Table of band gap and shear modulus for crystals of two elements

Listed below are the band gap and shear modulus of 10 crystals of two elements, each computed at the PBE+U level with VASP 6.6.1.

\begin{tabular}{lrr}
\hline
crystal & band gap (eV) & shear modulus (GPa) \\
\hline
ZnSe (zinc blende) & 1.5 & 27.5 \\
CuCl (zinc blende) & 2.1 & 12.2 \\
CuBr (zinc blende) & 1.8 & 11.6 \\
CdSe (zinc blende) & 0.5 & 15.1 \\
HgSe (zinc blende) & 0.0 & 13.8 \\
CuI (zinc blende) & 2.1 & 12.6 \\
Cu2S (Pn-3m) & 2.3 & 3.3 \\
WO3 (Cmcm) & 1.3 & 64.5 \\
Cu2O (Pn-3m) & 0.8 & 7.8 \\
MgSe (zinc blende) & 2.5 & 16.3 \\
\hline
\end{tabular}

A comparison of the shear modulus with the band gap revealed no systematic connection for these crystals. The series ZnSe 1.5 eV, CdSe 0.5 eV, HgSe 0.0 eV differed only in one element, taken from successive rows of the same group, and the band gap declined monotonically.